### The density, formation energy and mean nearest-neighbour distance of crystals of four elements

We calculate the density, formation energy and mean nearest-neighbour distance of 8 crystals of four elements with SevenNet-0 in SevenNet 0.13.0, and the following table reports the results. The calculations do not produce the mean atomic mass. We obtain it from the formula.

```
crystal             mean atomic mass (u)  density (g/cm³)  formation energy (eV/atom)  mean nearest-neighbour distance (Å)
Gd2GaAu2Bi (P-6m2)                 164.5             11.5                       -0.73                                 2.91
Hf4TaNb3Re4 (P2/m)                 159.9             14.2                       -0.20                                 2.82
HfTiPb2O6 (I4/m)                    73.7              9.2                       -2.46                                 2.14
CaZr2PbO6 (R3m)                     52.6              5.8                       -2.81                                 2.12
Sr2TiSnO6 (Pmm2)                    43.8              5.5                       -2.70                                 2.11
NaTiAgO3 (C2/c)                     37.8              4.6                       -1.95                                 2.06
Zr2HfTiO8 (P-4m2)                   44.7              6.6                       -3.25                                 2.05
HfZn2SiO6 (P2_1/c)                  43.3              7.2                       -2.33                                 1.88
```

The table shows a general tendency for the mean nearest-neighbour distance to rise as the mean atomic mass rises. One exception concerns Zr2HfTiO8 and Sr2TiSnO6: Zr2HfTiO8 has the higher mean atomic mass, 44.7 u compared with 43.8 u, but its mean nearest-neighbour distance, 2.05 Å, is smaller than the 2.11 Å of Sr2TiSnO6. The mean nearest-neighbour distance spans a range from 1.88 Å for HfZn2SiO6 to 2.91 Å for Gd2GaAu2Bi.